The table below holds the lattice parameter a and minimum direct gap of 9 crystals of space group P3m1, obtained from revPBE+D3(BJ) calculations performed in CP2K 2026.2.

```
crystal,a (Å),minimum direct gap (eV)
Al3AsP2,3.871,2.58
Zn2SeS,3.875,1.67
AlInAsP,4.033,0.86
CaAlSiH,4.083,1.15
AlIn2As3,4.191,0.31
Cd2SeS,4.230,0.85
Al2InSb2As,4.313,0.48
CdPbTeSe,4.338,1.07
AlIn2Sb3,4.511,0.28
```

In most cases, the minimum direct gap is smaller where the lattice parameter a is larger. CdPbTeSe departs from this trend: its lattice parameter a of 4.338 Å exceeds the 4.191 Å of AlIn2As3, yet its minimum direct gap of 1.07 eV is larger than the 0.31 eV of AlIn2As3.